# Gap between filled and empty levels and maximum atomic spin moment for a set of point defects in crystals that contain calcium

Calculations with PBEsol in SIESTA 5.4.2 gave the gap between filled and empty levels and maximum atomic spin moment of 6 point defects in crystals that contain calcium, which are listed here. The calculations used structures previously relaxed with PBE.

| crystal | crystal structure | defect | gap between filled and empty levels (eV) | max. spin moment of an atom (μB) |
|---|---|---|---|---|
| CaMgC4 | Cm | C vacancy (site 4 of 4), cell of 23 atoms | 0.35 | 1.323 |
| CaMoO4 | I4_1/a | 6.25% N | 0.34 | 0.619 |
| CaLi3MnN3 | R-3 | Sb-doped, cell of 32 atoms | 0.00 | 2.201 |
| CaMn2Sb2 | P-3m1 | Bi-doped, cell of 30 atoms | 0.15 | 4.231 |
| CaS | R-3m | P-doped, +1.2% biaxial strain in the (111) plane, cell of 32 atoms | 0.00 | 0.550 |
| CaGa4O7 | C2/c | Ga vacancy (site 1 of 2), cell of 23 atoms | 0.15 | 0.780 |

The gap between filled and empty levels and the maximum atomic spin moment show no clear relation in this table. The maximum atomic spin moment ranges from 0.550 μB for P-doped CaS to 4.231 μB for Bi-doped CaMn2Sb2.